Films with (100) faces: work function and density of states near the Fermi level

This table covers 14 films with (100) faces. Its columns give the work function and density of states near the Fermi level. The numbers come from r2SCAN calculations run in the unnamed plane-wave code. Before these calculations, the structures were relaxed. The method used for that step was PBEsol.

\begin{tabular}{lrrrr}
\hline
crystal & crystal structure & film & work function (eV) & DOS within 0.2 eV of the Fermi level (states/eV per atom) \\
\hline
IrRu(100) & C2/m & 4.4 Å & 5.3 & 1.419 \\
FeNi(100) & C2 & 4.0 Å & 5.0 & 0.685 \\
CoNiSiGe(100) & P2\_1 & 13.5 Å & 4.8 & 0.406 \\
TiIrSi2(100) & Pmn2\_1 & 5.9 Å & 4.7 & 0.556 \\
YRu2Si2(100) & I4/mmm & 6.2 Å & 4.4 & 0.618 \\
ZrAl3(100) & I4/mmm & 8.0 Å & 4.3 & 0.496 \\
CoNiCu(100) & I4mm & 3.7 Å & 4.3 & 0.993 \\
Ni5Pd(100) & – & 8 Å, Ni at the surface & 4.2 & 1.023 \\
TiSiGe(100) & Fdd2 & 6.1 Å & 4.0 & 0.648 \\
Mn2Fe2Co(100) & C2/m & 5.7 Å & 4.0 & 0.623 \\
Hf3Ge2(100) & P4/mbm & 10.6 Å & 3.9 & 0.751 \\
ZrTiSi2(100) & P2\_1/m & 5.1 Å & 3.7 & 0.607 \\
MgNi2P(100) & Pnma & 9.6 Å & 3.4 & 0.385 \\
ZrHfN(100) & Pmn2\_1 & 4.9 Å & 3.4 & 0.865 \\
\hline
\end{tabular}

Sorting the crystals by density of states near the Fermi level does not sort them by work function. No clear link between the two appears here.